### Crystals that contain gold: computed formation energy and mean nearest-neighbour distance

Calculations with PBEsol in the unnamed plane-wave code were carried out for 12 crystals that contain gold, and the resulting formation energy and mean nearest-neighbour distance are collected in the table. Not all of these crystals are necessarily accessible in practice. Such calculations cannot show this, and some of the structures are hypothetical.

```
crystal     structure  formation energy (eV/atom)  mean nearest-neighbour distance (Å)
Y3Mg3AgAu2       Amm2                       -0.34                               2.8566
In2AuSb2         Aea2                       -0.05                               2.8497
Cs2AuPBr6      P4/mmm                       -1.01                               2.8079
InAu3Sb2       I4/mmm                       -0.08                               2.7699
InAuPdSn         P3m1                       -0.37                               2.7318
Al3Ag3AuSb       Pmm2                       -0.04                               2.6903
ThAu2Ge2       P4/nmm                       -0.52                               2.6838
Cu2AgAu        I4/mmm                        0.01                               2.6668
Ni3Au3Sn2        Pmm2                       -0.03                               2.6575
AlAuTe2          P3m1                       -0.13                               2.6430
In4Ni7Au         P2/m                       -0.09                               2.5623
SrCaAu4O8         I-4                       -1.17                               2.0719
```

The highest formation energy in the table is found for Cu2AgAu (0.01 eV/atom), and the lowest formation energy for SrCaAu4O8 (-1.17 eV/atom). The values of formation energy show no clear dependence on mean nearest-neighbour distance here. The formation energy of ThAu2Ge2 (-0.52 eV/atom) and that of Ni3Au3Sn2 (-0.03 eV/atom) differ clearly, even though their mean nearest-neighbour distance is almost the same (2.6838 Å and 2.6575 Å). Of the crystals listed, 3 contain antimony. Their mean formation energy is -0.06 eV/atom, against -0.41 eV/atom for the remainder.